Calculations with SevenNet-0 in SevenNet 0.13.0 gave the formation energy and volume per atom of 8 crystals of space group P3m1 that contain nitrogen shown in the table.

| crystal | formation energy (eV/atom) | volume per atom (Å³) |
|---|---|---|
| TaMoCN | -0.4182 | 10.86 |
| GaAl3N4 | -1.2230 | 10.89 |
| ScAl3N4 | -1.4535 | 11.53 |
| Al2Ga4PN5 | -0.6403 | 12.57 |
| HfTaN2 | -1.1292 | 13.97 |
| TiHgN2 | -0.3237 | 14.89 |
| GaIn3N4 | -0.0412 | 14.99 |
| Al3Ga5Sb4AsN3 | -0.0555 | 21.19 |

Volume per atom ranges from 10.86 Å³ for TaMoCN to 21.19 Å³ for Al3Ga5Sb4AsN3. A higher formation energy mostly goes with a larger volume per atom. One exception: formation energy is -0.4182 eV/atom for TaMoCN and -1.4535 eV/atom for ScAl3N4, while volume per atom is 10.86 Å³ for TaMoCN and 11.53 Å³ for ScAl3N4, so the volume per atom of TaMoCN is smaller despite its higher formation energy.